### Computed density, effective electron mass and volume per atom for crystals of space group P-42m

All values of density, effective electron mass and volume per atom in the table refer to 8 crystals of space group P-42m and were computed with VASP 6.6.1 at the r2SCAN level.

| crystal | density (g/cm³) | electron mass (mₑ) | volume per atom (Å³) |
|---|---|---|---|
| AlGa2InSb4 | 5.2 | 0.04 | 30.55 |
| CaZnCd2O4 | 5.3 | 0.25 | 15.43 |
| HfSn3O8 | 8.1 | 0.26 | 11.31 |
| Ga3InTl4Se8 | 6.8 | 0.38 | 27.26 |
| Ba3CaZr4O12 | 5.8 | 0.70 | 14.48 |
| Zr3HfO8 | 7.2 | 0.87 | 11.21 |
| ZrHf2GeO8 | 8.4 | 1.65 | 10.64 |
| ZrHf2SiO8 | 8.0 | 2.15 | 10.40 |

Across the table, the volume per atom generally runs opposite to the effective electron mass: where the effective electron mass is larger, the volume per atom is usually smaller. This trend does not hold for every pair, however. Of Ga3InTl4Se8 and CaZnCd2O4, Ga3InTl4Se8 has the larger effective electron mass (0.38 mₑ against 0.25 mₑ), yet its volume per atom (27.26 Å³) is larger than that of CaZnCd2O4 (15.43 Å³).

Some of these crystals exist only on paper, and calculations of this kind cannot show whether all of them can be made.